None of the numbers in this table were measured. They are the density, mean nearest-neighbour distance and formation energy of 9 crystals that contain molybdenum, computed with rVV10 in the unnamed code. The mean atomic mass was not computed in the calculations but derived from the formula.

| crystal | structure | mean atomic mass (u) | density (g/cm³) | mean nearest-neighbour distance (Å) | formation energy (eV/atom) |
|---|---|---|---|---|---|
| Nb3MoS8 | Imm2 | 53 | 4.4 | 2.478 | −1.109 |
| MoSnS4 | P-6m2 | 57 | 4.6 | 2.540 | −0.490 |
| WMo3O12 | Pm | 41 | 5.3 | 1.784 | −2.130 |
| WMo3Se8 | Imm2 | 92 | 7.2 | 2.569 | −0.561 |
| HfMo3Te8 | Pm | 124 | 7.6 | 2.801 | −0.246 |
| IrMoSe4 | P2/m | 101 | 7.7 | 2.558 | −0.193 |
| PtMo3Te8 | Pmm2 | 125 | 7.7 | 2.768 | −0.096 |
| WMoSe4 | P3m1 | 99 | 7.8 | 2.589 | −0.299 |
| Ta2Mo2Te7Se | Pm | 127 | 8.0 | 2.767 | −0.262 |

The highest density belongs to Ta2Mo2Te7Se (8.0 g/cm³), while Nb3MoS8 has the lowest (4.4 g/cm³). Crystals with a higher density tend to have a higher mean atomic mass as well. The tendency does not hold everywhere. Compared with HfMo3Te8, WMoSe4 has a higher density (7.8 g/cm³ against 7.6 g/cm³) but a lower mean atomic mass (99 u against 124 u). At first it may seem odd that HfMo3Te8 is less dense than WMoSe4 while having the heavier atoms. The reason is that each atom takes up more room, 27.2 Å³ compared with 21.1 Å³, and that more than offsets the extra mass.